The table below summarises the ionisation energy, electron affinity and minimum direct gap of 7 films with (11-20) faces that contain arsenic. All values were obtained from PBE calculations performed in GPAW 26.7.0. Structural relaxation was carried out beforehand at the PBEsol level.

<table>
<tr><th>crystal</th><th>crystal structure</th><th>film</th><th>ionisation energy (eV)</th><th>electron affinity (eV)</th><th>minimum direct gap (eV)</th></tr>
<tr><td>B2SbAs(11-20)</td><td>R3m</td><td>7.1 Å</td><td>4.96</td><td>4.634</td><td>0.8</td></tr>
<tr><td>Al3SbAs2(11-20)</td><td>P3m1</td><td>10.3 Å</td><td>5.03</td><td>4.482</td><td>0.8</td></tr>
<tr><td>GaIn2As3(11-20)</td><td>P3m1</td><td>8.4 Å</td><td>4.93</td><td>3.932</td><td>1.0</td></tr>
<tr><td>AlIn2As3(11-20)</td><td>P3m1</td><td>8.4 Å</td><td>4.96</td><td>3.771</td><td>1.3</td></tr>
<tr><td>GaIn2AsP2(11-20)</td><td>P3m1</td><td>8.2 Å</td><td>5.13</td><td>3.900</td><td>1.3</td></tr>
<tr><td>GaInSbAs(11-20)</td><td>R3m</td><td>4.3 Å</td><td>4.87</td><td>3.459</td><td>1.6</td></tr>
<tr><td>Ga2AsN(11-20)</td><td>P3m1</td><td>3.6 Å</td><td>5.16</td><td>3.086</td><td>2.1</td></tr>
</table>

Within this set, the ionisation energy shows no evident dependence on the minimum direct gap. A mean ionisation energy of 4.95 eV is obtained for the 3 crystals that contain antimony, as opposed to 5.04 eV for the rest of the set. The highest ionisation energy in the table belongs to Ga2AsN(11-20) (5.16 eV), and the lowest to GaInSbAs(11-20) (4.87 eV).